For 6 crystals of space group P6_3/mmc, the Poisson's ratio, mean nearest-neighbour distance and elastic constant C13 were computed at the PBE+D3(BJ) level in CP2K 2026.2 and are listed here.

| crystal | Poisson's ratio | mean nearest-neighbour distance (Å) | C13 (GPa) |
|---|---|---|---|
| AlInS3 | 0.328 | 2.4167 | 47.3 |
| SrAgAs | 0.233 | 2.8520 | 24.3 |
| Li3Ag | 0.280 | 2.7454 | 15.6 |
| CaAgAs | 0.267 | 2.7775 | 26.7 |
| AlInSe3 | 0.349 | 2.5602 | 35.2 |
| GaInO3 | 0.317 | 2.0131 | 123.4 |

The highest Poisson's ratio in the table was found for AlInSe3, at 0.349. The lowest Poisson's ratio was that of SrAgAs, at 0.233. Crystals with a larger mean nearest-neighbour distance mostly had a lower Poisson's ratio, though not in every case. The trend did not hold for AlInSe3 and GaInO3: AlInSe3 had the larger mean nearest-neighbour distance (2.5602 Å, against 2.0131 Å for GaInO3), but its Poisson's ratio, 0.349, was higher than that of GaInO3, 0.317. The mean Poisson's ratio was 0.331 among the 3 crystals that contain indium and 0.260 among the rest.